Crystals that contain aluminium, maximum zone-centre phonon frequency without LO shift, density, minimum optical phonon frequency and minimum direct gap

The following 12 crystals that contain aluminium are listed with their maximum zone-centre phonon frequency without LO shift, density, minimum optical phonon frequency and minimum direct gap, as calculated in SIESTA 5.4.2 with LDA.

```
crystal,structure,"max. phonon at Γ, no LO shift (cm⁻¹)",density (g/cm³),min. optical phonon at Γ (cm⁻¹),minimum direct gap (eV)
Al2SeS2,P-3m1,520,3.065,-115.26,0.51
AlAuTe2,I-42d,322,6.846,15.52,0.37
MgAl2Se4,R-3m,477,3.998,40.84,1.07
Al2GaInP4,P3m1,450,3.535,53.34,1.11
AlSiSe,R-3m,506,3.223,53.90,1.50
AlInSbAs,Pmm2,333,5.022,56.68,0.26
Al2GaSb3,Imm2,323,4.728,59.48,1.00
Al2HgS4,spinel,455,4.769,67.45,1.64
Al3InAs4,P-43m,368,4.314,69.13,1.40
AlInAsP,Pmm2,413,4.346,78.57,1.14
AlBSbP,P3m1,677,4.144,87.47,1.31
Al2CdS4,spinel,449,3.689,98.77,2.47
```

Crystals with a higher minimum optical phonon frequency mostly have a larger minimum direct gap as well. The tendency does not hold for AlInSbAs and MgAl2Se4. Although the minimum optical phonon frequency of AlInSbAs (56.68 cm⁻¹) is higher than that of MgAl2Se4 (40.84 cm⁻¹), its minimum direct gap (0.26 eV) is smaller than that of MgAl2Se4 (1.07 eV). LDA usually gives volumes slightly smaller than measured, and so densities slightly too high. Imaginary phonon frequencies appear in the table with a minus sign. A structure with such a frequency is not stable in the form computed. Whether each crystal can be synthesized is not established by these calculations, and some are known only on paper.